The minimum direct gaps of crystals of three elements

For 10 crystals of three elements, the minimum direct gaps were calculated with HSE03 using VASP 6.6.1, and the results are collected in the following table. The crystal structures were relaxed beforehand with a different method, LDA. While the other quantities were calculated, the mean atomic mass is obtained simply from the formula.

```
crystal,minimum direct gap (eV),mean atomic mass (u)
Pb2TeSe (R-3m),0.665,155.24
Ga2AsP (P3m1),1.392,61.34
CuSbBr4 (P2/m),1.717,84.15
KGe3P3 (Pmc2_1),1.805,49.99
AlBP2 (R3m),2.199,24.93
ScPS4 (I-4),2.417,34.03
YNbO4 (P-4m2),3.305,40.97
ScNbO4 (P-4m2),3.404,33.64
ZrHfO4 (Pc),5.678,55.62
ScAlO3 (R-3),6.301,23.99
```

A larger minimum direct gap usually goes together with a lower mean atomic mass in this table. Not every pair follows this rule. With 5.678 eV against 2.199 eV, ZrHfO4 has a larger minimum direct gap than AlBP2, but its mean atomic mass is higher: 55.62 u compared with 24.93 u. The largest minimum direct gap in the table belongs to ScAlO3 (6.301 eV), while Pb2TeSe has the smallest (0.665 eV). Of the crystals listed, 4 contain oxygen. Their mean minimum direct gap is 4.672 eV, while the mean for all others is 1.699 eV.